**Table of band gap and density for crystals of two elements**

Listed below are 15 crystals of two elements with their band gap and density, as obtained from PBE+D3(BJ) calculations in ABINIT. The mean atomic mass is not a calculated result but follows directly from the chemical formula.

```json
[
  {"crystal": "ZnO (wurtzite)", "band gap (eV)": 0.77, "mean atomic mass (u)": 40.69, "density (g/cm³)": 5.6},
  {"crystal": "SnS2 (Fd-3m)", "band gap (eV)": 1.05, "mean atomic mass (u)": 60.94, "density (g/cm³)": 4.4},
  {"crystal": "Se2S (C2)", "band gap (eV)": 0.94, "mean atomic mass (u)": 63.33, "density (g/cm³)": 4.4},
  {"crystal": "SeS2 (C2)", "band gap (eV)": 1.37, "mean atomic mass (u)": 47.70, "density (g/cm³)": 3.3},
  {"crystal": "SiC (P6_3mc)", "band gap (eV)": 2.02, "mean atomic mass (u)": 20.05, "density (g/cm³)": 3.2},
  {"crystal": "BiSe (P-3m1)", "band gap (eV)": 0.00, "mean atomic mass (u)": 143.98, "density (g/cm³)": 8.2},
  {"crystal": "GaS (NiAs type)", "band gap (eV)": 0.00, "mean atomic mass (u)": 50.89, "density (g/cm³)": 4.7},
  {"crystal": "CdS (zinc blende)", "band gap (eV)": 1.10, "mean atomic mass (u)": 72.23, "density (g/cm³)": 4.8},
  {"crystal": "CdS (WC type)", "band gap (eV)": 0.00, "mean atomic mass (u)": 72.23, "density (g/cm³)": 5.8},
  {"crystal": "InAs (zinc blende)", "band gap (eV)": 0.00, "mean atomic mass (u)": 94.87, "density (g/cm³)": 5.5},
  {"crystal": "SrCl2 (fluorite)", "band gap (eV)": 5.38, "mean atomic mass (u)": 52.84, "density (g/cm³)": 3.1},
  {"crystal": "BeO (wurtzite)", "band gap (eV)": 7.72, "mean atomic mass (u)": 12.51, "density (g/cm³)": 3.0},
  {"crystal": "SnO (Pmn2_1)", "band gap (eV)": 1.29, "mean atomic mass (u)": 67.35, "density (g/cm³)": 6.0},
  {"crystal": "CdS (rock salt)", "band gap (eV)": 0.24, "mean atomic mass (u)": 72.23, "density (g/cm³)": 6.0},
  {"crystal": "PbI2 (R-3m)", "band gap (eV)": 2.22, "mean atomic mass (u)": 153.67, "density (g/cm³)": 6.1}
]
```

For most crystals in the table, a higher mean atomic mass is accompanied by a higher density. Against this tendency, the density of Se2S (4.4 g/cm³) is lower than that of ZnO (5.6 g/cm³), even though the mean atomic mass of Se2S (63.33 u) is higher than that of ZnO (40.69 u). That Se2S is less dense than ZnO while having heavier atoms is accounted for by the room each atom occupies, 23.9 Å³ compared with 12.0 Å³. Of all entries, BiSe has the highest density, at 8.2 g/cm³, and BeO the lowest, at 3.0 g/cm³.